The table holds band gaps for 8 crystals that contain germanium. The values come from RPBE calculations run in GPAW 26.7.0. The geometries come from a prior relaxation with rev-vdW-DF2. The mean atomic mass is not a calculated result. It follows from the formula.

```
crystal,structure,band gap (eV),mean atomic mass (u)
GeSnTeSe,Pm,0.274,99.48
Ge4TeSeS2,Pm,0.586,70.15
GeSnBi4Te8,C2/m,0.441,146.29
GePbSeS,Pmn2_1,0.496,97.72
V2Ge2SnC,P3m1,0.000,62.98
Ge4TeSeS2,Cm,0.822,70.15
CuGeO2,P4/nmm,0.000,42.04
GeSnSeS,Pmn2_1,0.803,75.59
```

For the 4 crystals that contain sulfur, the mean band gap is 0.677 eV, against 0.179 eV for the others. In this table, band gap and mean atomic mass show no clear relation.